Crystals that contain sulfur: density and band gap

I run r2SCAN calculations in the unnamed plane-wave code for 8 crystals that contain sulfur, and the table shows the resulting density and band gap.

| crystal | structure | density (g/cm³) | band gap (eV) |
|---|---|---|---|
| Ga4CdBi4S | R3m | 6.80 | 0.000 |
| Zr2Se3S | P2_1 | 5.48 | 0.708 |
| LuNbS4 | I4_1/a | 4.96 | 0.898 |
| GaCuTeS | Cc | 5.38 | 0.923 |
| MgAg2SnS4 | I-42m | 4.23 | 0.971 |
| MnCr2S4 | spinel | 3.67 | 1.147 |
| Mg2ZnHgTe3S | Cm | 5.06 | 1.455 |
| Cu2S | Pn-3m | 4.47 | 1.657 |

- Ga4CdBi4S has the smallest band gap, 0.000 eV, and Cu2S the largest, 1.657 eV.
- Crystals with a higher density mostly have a smaller band gap, though not without exception.
- Compare Mg2ZnHgTe3S with MgAg2SnS4. The density is 5.06 g/cm³ for Mg2ZnHgTe3S and 4.23 g/cm³ for MgAg2SnS4. The band gap is 1.455 eV and 0.971 eV. So Mg2ZnHgTe3S has the higher density and yet the larger band gap.
- One more counterexample involves MnCr2S4 and Cu2S. For MnCr2S4 the density is 3.67 g/cm³, and for Cu2S it is 4.47 g/cm³, so Cu2S has the higher density, but the band gap of Cu2S (1.657 eV) is larger than that of MnCr2S4 (1.147 eV).